For each of 6 films with (11-20) faces, the table gives the electron affinity and minimum direct gap as calculated with BLYP in SIESTA. The geometries used were relaxed with PBE in advance.

```
crystal            crystal structure             film  electron affinity (eV)  minimum direct gap (eV)
Y2Ni2BiSb(11-20)                 R3m            4.5 Å                     2.4                      0.5
CaZrPN(11-20)                    R3m            7.1 Å                     2.3                      1.0
Ga2InSb2As(11-20)               P3m1            4.4 Å                     3.4                      1.5
Pb4TeSeS2(11-20)                 R3m            6.6 Å                     3.5                      0.9
MgZn4Se4S(11-20)                 R3m            8.1 Å                     3.3                      2.3
Si3Ge(11-20)                     R3m  3.9 Å, H-capped                     2.6                      2.3
```

The largest electron affinity belongs to Pb4TeSeS2(11-20) and the smallest electron affinity to CaZrPN(11-20). The minimum direct gap does not follow the electron affinity in any clear way here.